Computed values: longitudinal speed of sound, shear modulus and transverse speed of sound of crystals of space group P-3m1

Below are the longitudinal speed of sound, shear modulus and transverse speed of sound of 17 crystals of space group P-3m1. We calculated them with PBE, using CP2K 2026.2. Unlike the other values, the mean atomic mass is simply worked out from the formula.

```
crystal	longitudinal speed of sound (km/s)	shear modulus (GPa)	mean atomic mass (u)	transverse speed of sound (km/s)
PdPtSe2	3.6	9.8	115	0.99
AgAuPd6Sn4	3.7	21.9	118	1.43
Pb3Se2S	3.4	28.7	135	1.93
Pb3SeS2	3.5	30.3	127	2.00
MnCdS2	4.6	21.1	58	2.07
CaCd2As2	4.0	28.6	83	2.27
LiSbS2	4.3	21.9	48	2.41
Ge2PbSe3	4.0	38.0	98	2.42
GaInCu2O4	5.5	40.1	47	2.59
CaCd2P2	4.7	34.4	65	2.69
ScInCu2O4	5.8	39.8	44	2.74
Hf2PC	5.2	85.3	100	2.78
ScGaCu2O4	6.3	49.6	38	3.11
LuGa2InO6	6.1	73.9	53	3.22
ScGa2InO6	7.0	76.6	40	3.71
AlIn2N3	6.7	103.4	50	3.81
Sc2AlN3	9.8	145.0	26	5.88
```

- On the whole, a crystal with a higher transverse speed of sound also has a higher shear modulus. This is a tendency, not a law.
- LiSbS2 and Pb3SeS2 break the pattern. With 2.41 km/s against 2.00 km/s, LiSbS2 has the higher transverse speed of sound. Its shear modulus of 21.9 GPa is lower than the 30.3 GPa of Pb3SeS2.
- Of all the crystals here, Sc2AlN3 has the highest shear modulus: 145.0 GPa. At the other end sits PdPtSe2, with 9.8 GPa.
- Split the table in two. The 4 crystals that contain scandium have a mean shear modulus of 77.8 GPa. The others have a mean of 41.3 GPa.